**Computed density and mean nearest-neighbour distance for elemental crystals**

For 12 elemental crystals, the density and mean nearest-neighbour distance were calculated with SG4 using VASP and are given below.

| crystal | structure | density (g/cm³) | mean nearest-neighbour distance (Å) |
|---|---|---|---|
| Os | hcp | 22.756 | 2.67 |
| Ti | P6/mmm | 4.809 | 2.67 |
| Mo | bcc | 10.380 | 2.71 |
| Pd | hcp | 12.115 | 2.72 |
| Pd | R-3m | 12.140 | 2.73 |
| W | bcc | 19.387 | 2.73 |
| Pd | fcc | 12.162 | 2.74 |
| Ag | bcc | 10.675 | 2.79 |
| Au | bcc | 19.303 | 2.80 |
| Ti | hcp | 4.742 | 2.84 |
| Au | hcp | 19.292 | 2.86 |
| In | Cmcm | 7.458 | 3.23 |

The data give no clear link between the density and the mean nearest-neighbour distance.